# Density, lattice parameter a and formation energy in a set of crystals of space group P-6m2 that contain nitrogen

For this part of the report we calculated the density, lattice parameter a and formation energy of 9 crystals of space group P-6m2 that contain nitrogen using LDA in Quantum ESPRESSO, and the results are collected in the table. Only the mean atomic mass is not a calculated result here. It follows from the formula alone.

| crystal | density (g/cm³) | a (Å) | formation energy (eV/atom) | mean atomic mass (u) |
|---|---|---|---|---|
| VW2N3 | 13.6 | 2.802 | -0.923 | 76.8 |
| Ta2VN3 | 12.9 | 2.852 | -1.540 | 75.8 |
| TaVN2 | 11.5 | 2.819 | -1.537 | 65.0 |
| TaNbVN3 | 10.4 | 2.854 | -1.536 | 61.1 |
| Zr2HfNbN4 | 9.5 | 3.076 | -1.986 | 63.7 |
| VMo2N3 | 8.5 | 2.791 | -1.052 | 47.5 |
| Zr2TiNbN4 | 7.4 | 3.027 | -1.948 | 47.4 |
| VCr2N3 | 7.0 | 2.653 | -1.170 | 32.8 |
| ScAlN2 | 3.7 | 3.485 | -1.788 | 25.0 |

The lattice parameter a ranges from 2.653 Å for VCr2N3 up to 3.485 Å for ScAlN2. Most of the time, the crystals whose formation energy is higher are the ones whose lattice parameter a is smaller.

One case that goes against this is VW2N3 compared with VCr2N3. With a formation energy of -0.923 eV/atom against -1.170 eV/atom, VW2N3 has the higher formation energy, but its lattice parameter a of 2.802 Å is larger than the 2.653 Å of VCr2N3. For the 6 crystals in the table that contain vanadium, the mean lattice parameter a comes to 2.795 Å. For all the others it is 3.196 Å. The lattice parameter a rises steadily along VCr2N3 2.653 Å, VMo2N3 2.791 Å, VW2N3 2.802 Å, where one element moves down its group of the periodic table.